# Data brief: ionisation energy, electron affinity and band gap of films with (0001) faces that contain oxygen

Below are ionisation energy, electron affinity and band gap of 12 films with (0001) faces that contain oxygen. None of the values is measured. They were computed in VASP with r2SCAN. All crystal structures come from an earlier relaxation with PBE.

| crystal | crystal structure | film | ionisation energy (eV) | electron affinity (eV) | band gap (eV) |
|---|---|---|---|---|---|
| In2O3(0001) | R-3c | 9.8 Å | 6.70 | 4.90 | 1.80 |
| GeO2(0001) | P3_121 | 11.5 Å | 8.78 | 4.86 | 3.92 |
| SiO2(0001) | – | 7 Å, O at the surface | 8.79 | 4.68 | 4.11 |
| Rh2O3(0001) | R-3c | 7.0 Å | 5.06 | 4.52 | 0.53 |
| Si2SO3(0001) | – | 7 Å, S at the surface | 7.45 | 4.15 | 3.30 |
| Si2SeO3(0001) | – | 7 Å, Se at the surface | 6.74 | 3.95 | 2.79 |
| AlGaO3(0001) | R-3 | 17.9 Å | 6.88 | 2.66 | 4.22 |
| Lu2O3(0001) | P-3m1 | 11.5 Å | 6.96 | 2.44 | 4.52 |
| Y2O3(0001) | P-3m1 | 5.9 Å | 6.67 | 2.17 | 4.49 |
| MgO(0001) | P6_3/mmc | 12.7 Å | 5.78 | 1.85 | 3.93 |
| Al2O3(0001) | R-3c | 4.4 Å | 5.84 | 1.81 | 4.04 |
| MgSiO3(0001) | R-3 | 9.2 Å | 5.41 | 0.68 | 4.73 |

The trend is negative. A larger band gap usually comes with a smaller electron affinity. SiO2(0001) goes against this trend. Its band gap is larger than that of Si2SeO3(0001), 4.11 eV against 2.79 eV. Yet its electron affinity is larger, 4.68 eV against 3.95 eV. The tendency also breaks for AlGaO3(0001) and MgO(0001). AlGaO3(0001) leads in band gap with 4.22 eV to 3.93 eV. Its electron affinity of 2.66 eV is nonetheless larger than the 1.85 eV found for MgO(0001). GeO2(0001) and MgO(0001) have nearly the same band gap: 3.92 eV and 3.93 eV. Their electron affinities differ clearly: 4.86 eV and 1.85 eV. The electron affinity spans from 0.68 eV for MgSiO3(0001) to 4.90 eV for In2O3(0001).